Crystals that contain hafnium compared by densities of states near the Fermi level

Using Quantum ESPRESSO and the rev-vdW-DF2 method, we computed the densities of states near the Fermi level for 9 crystals that contain hafnium, and the table gathers them in one place. The atomic positions and cell shapes come from an earlier relaxation with r2SCAN, a different method from the one used for the values themselves. Only the mean atomic mass does not come from the calculations, since it is determined by the formula.

```
crystal      structure  mean atomic mass (u)  DOS within 0.2 eV of the Fermi level (states/eV per atom)
Zr3HfN4           C2/m                    64                                                       0.32
Hf3Ta2N5          C2/m                    97                                                       0.30
Hf2Si3Ge3C2        R3m                    68                                                       0.51
HfSi              Pnma                   103                                                       0.23
ZrHfCN              Cm                    74                                                       0.24
Hf3Nb2N5          C2/m                    79                                                       0.30
HfRu         CsCl type                   140                                                       0.24
HfTiNb2N4         P2/m                    59                                                       0.41
HfTiCN              Cm                    63                                                       0.32
```

The highest density of states near the Fermi level belongs to Hf2Si3Ge3C2 (0.51 states/eV per atom), while HfSi has the lowest (0.23 states/eV per atom). There is a general tendency in the table for a higher mean atomic mass to go along with a lower density of states near the Fermi level. Compare Hf3Ta2N5 and ZrHfCN: the mean atomic mass is higher for Hf3Ta2N5 (97 u, against 74 u), while the density of states near the Fermi level is higher (0.30 states/eV per atom, against 0.24 states/eV per atom).